For 7 sheets that contain oxygen, the electron affinity, minimum direct gap and ionisation energy below were calculated with r2SCAN in VASP. A separate method, rev-vdW-DF2, was used to relax the structures first.

```json
[
  {"crystal": "LiH2NO3", "form": "2 layers", "electron affinity (eV)": 3.1, "minimum direct gap (eV)": 2.92, "ionisation energy (eV)": 6.0},
  {"crystal": "SnO", "form": "4 layers", "electron affinity (eV)": 3.3, "minimum direct gap (eV)": 2.46, "ionisation energy (eV)": 5.2},
  {"crystal": "PbSeO3", "form": "2 layers", "electron affinity (eV)": 2.4, "minimum direct gap (eV)": 3.70, "ionisation energy (eV)": 6.1},
  {"crystal": "HfSnO3", "form": "2 layers", "electron affinity (eV)": 2.4, "minimum direct gap (eV)": 3.78, "ionisation energy (eV)": 5.3},
  {"crystal": "Pb3SO6", "form": "2 layers", "electron affinity (eV)": 3.5, "minimum direct gap (eV)": 3.24, "ionisation energy (eV)": 6.7},
  {"crystal": "MoO3", "form": "2 layers", "electron affinity (eV)": 6.9, "minimum direct gap (eV)": 2.91, "ionisation energy (eV)": 8.8},
  {"crystal": "PbO", "form": "2 layers", "electron affinity (eV)": 2.1, "minimum direct gap (eV)": 2.65, "ionisation energy (eV)": 4.5}
]
```

The largest electron affinity belongs to MoO3, at 6.9 eV, and the smallest electron affinity to PbO, at 2.1 eV. As a tendency, the electron affinity is larger where the ionisation energy is higher. PbSeO3 and SnO go against it. Although the ionisation energy of PbSeO3 (6.1 eV) is higher than that of SnO (5.2 eV), its electron affinity (2.4 eV) is smaller than the 3.3 eV of SnO.